Exercise: Fermi velocity, density of states near the Fermi level and electron–phonon coupling constant for a set of crystals that contain hafnium

For this exercise we take 6 crystals that contain hafnium and tabulate their Fermi velocity, density of states near the Fermi level and electron–phonon coupling constant. Every value was calculated with r2SCAN, using the unnamed plane-wave code.

| crystal | mean Fermi velocity (×10⁵ m/s) | DOS within 0.2 eV of the Fermi level (states/eV per atom) | electron–phonon coupling λ |
|---|---|---|---|
| HfN (rock salt) | 11.1 | 0.298 | 0.965 |
| Hf2CN (R-3m) | 9.4 | 0.218 | 0.464 |
| ZrHfN2 (R-3m) | 8.6 | 0.308 | 0.884 |
| HfIr3 (Cu3Au type) | 5.2 | 0.640 | 0.352 |
| HfNbN2 (Pmm2) | 3.3 | 0.538 | 0.568 |
| HfMoPC (P3m1) | 3.2 | 0.450 | 0.580 |

Looking down the density of states near the Fermi level column, the values run from 0.218 states/eV per atom for Hf2CN up to 0.640 states/eV per atom for HfIr3. Crystals with a higher Fermi velocity tend, on the whole, to have a lower density of states near the Fermi level. This does not hold for every pair. Although the Fermi velocity of HfIr3 (5.2 ×10⁵ m/s) is higher than that of HfMoPC (3.2 ×10⁵ m/s), the density of states near the Fermi level of HfIr3 is higher: 0.640 states/eV per atom against 0.450 states/eV per atom.